## Crystals of four elements: band gaps

In this section I turn to 9 crystals of four elements. Their band gaps, as listed below, come from calculations with PBE0 that I carried out in VASP. I did not relax the structures with the method used for the properties but beforehand, with r2SCAN. The column of mean atomic masses stands apart from the others: its values follow from the composition alone.

```
crystal,structure,mean atomic mass (u),band gap (eV)
Sc3Si2N3O4,I-4m2,24.8,3.375
MgSc4ZnO8,F-43m,28.4,6.108
ScInCu2O4,C2/m,43.9,3.295
Sc2AlIn3N6,Fmmm,45.4,2.628
GaB2SbP2,P3m1,45.8,1.545
BaZr2PbO6,P4/mmm,62.3,5.356
Ba2SnPbO6,Fm-3m,69.7,1.452
CdCu2GeSe4,I-42m,78.5,1.468
Mg3Cd3Te4S2,Pm,82.1,2.382
```

A larger band gap goes, in most cases, with a lower mean atomic mass. I note an exception in BaZr2PbO6 and ScInCu2O4. Although BaZr2PbO6 has a larger band gap (5.356 eV) than ScInCu2O4 (3.295 eV), its mean atomic mass of 62.3 u is higher than the 43.9 u found for ScInCu2O4.